# A survey of band gaps in crystals of three elements

For 13 crystals of three elements, the band gaps were calculated with HSE06@PBE, using GPAW. The results are collected in the table that follows. Relaxation of the crystal structures preceded these calculations and was carried out with r2SCAN. Mean atomic masses follow from the chemical formulas and are therefore not computed quantities.

| crystal | band gap (eV) | mean atomic mass (u) |
|---|---|---|
| Si5GeN8 (Pm) | 5.6 | 23.22 |
| KMgF3 (cubic perovskite) | 9.6 | 24.08 |
| KNaCl2 (P4/mmm) | 6.1 | 33.25 |
| GeSe2O6 (P2_1/c) | 5.7 | 36.29 |
| Zr4S5O3 (Pm) | 1.8 | 47.77 |
| NaTaO3 (R-3c) | 4.6 | 50.39 |
| KSn2Cl5 (I4/mcm) | 3.8 | 56.72 |
| Te6Br2O11 (Cmcm) | 3.6 | 57.97 |
| Ba4Nb2O9 (P-3m1) | 4.9 | 58.61 |
| GaIn5P6 (P3m1) | 1.2 | 69.14 |
| Zn3CdTe4 (P-43m) | 1.8 | 102.37 |
| Cs2SnAs2 (Ibam) | 1.5 | 106.87 |
| Na2PtI6 (Fm-3m) | 0.9 | 111.38 |

Broadly speaking, mean atomic mass and band gap move in opposite directions in this table. One departure from the rule concerns Ba4Nb2O9 and Zr4S5O3. Although Ba4Nb2O9 has the higher mean atomic mass (58.61 u, compared with 47.77 u), its band gap of 4.9 eV is larger than the 1.8 eV of Zr4S5O3. Those 3 crystals that contain potassium average 6.5 eV in band gap, while the remaining ones average 3.2 eV.